### Summary of minimum direct gap, mean nearest-neighbour distance and density in crystals of space group Pm

Below are 7 crystals of space group Pm with their minimum direct gap, mean nearest-neighbour distance and density, all computed at the vdW-DF-cx level using SIESTA. These results say nothing about whether each crystal can be made, and some are known only on paper.

| crystal | minimum direct gap (eV) | mean nearest-neighbour distance (Å) | density (g/cm³) |
|---|---|---|---|
| Mg3Zn2CdS6 | 2.22 | 2.4139 | 3.130 |
| ZrHfSe3S3 | 0.33 | 2.4634 | 5.798 |
| Mo4Te3S5 | 0.99 | 2.4958 | 6.247 |
| W4Te3S5 | 1.18 | 2.5018 | 8.607 |
| PtSnSe3S | 0.46 | 2.5259 | 7.079 |
| Ge4TeSe3 | 0.67 | 2.6411 | 5.485 |
| Rb4ZnHgCl8 | 3.12 | 2.6537 | 3.390 |

Of all entries, Rb4ZnHgCl8 has the largest mean nearest-neighbour distance, at 2.6537 Å, and Mg3Zn2CdS6 the smallest, at 2.4139 Å. Comparing mean nearest-neighbour distance with minimum direct gap across the table reveals no clear pattern.